Below are calculated values for 8 crystals of space group Pmm2. The table gives the band gaps, computed with RPBE in SIESTA. All structures come from an earlier relaxation with PBE. The calculations do not give the mean atomic mass. It is derived from the formula of each crystal.

| crystal | mean atomic mass (u) | band gap (eV) |
|---|---|---|
| HfTiPb2O6 | 73.68 | 2.378 |
| Zr2HfGeO8 | 46.80 | 1.008 |
| Zr2HfGeS8 | 57.50 | 0.304 |
| AlInSbAs | 84.62 | 0.183 |
| TaCo2Ni | 89.38 | 0.000 |
| MnCo2Ni | 57.87 | 0.000 |
| HfWN2 | 97.59 | 0.000 |
| Zr2HfGeSe8 | 88.78 | 0.000 |

Crystals with a higher mean atomic mass mostly have a smaller band gap. An exception to the trend: HfTiPb2O6 has a higher mean atomic mass than Zr2HfGeS8 (73.68 u against 57.50 u), but a larger band gap (2.378 eV against 0.304 eV). AlInSbAs and MnCo2Ni form one more exception. The mean atomic mass is higher for AlInSbAs (84.62 u) than for MnCo2Ni (57.87 u). The band gap, however, is larger for AlInSbAs. It is 0.183 eV, compared with 0.000 eV for MnCo2Ni. Calculated with RPBE, band gaps tend to fall below measured values.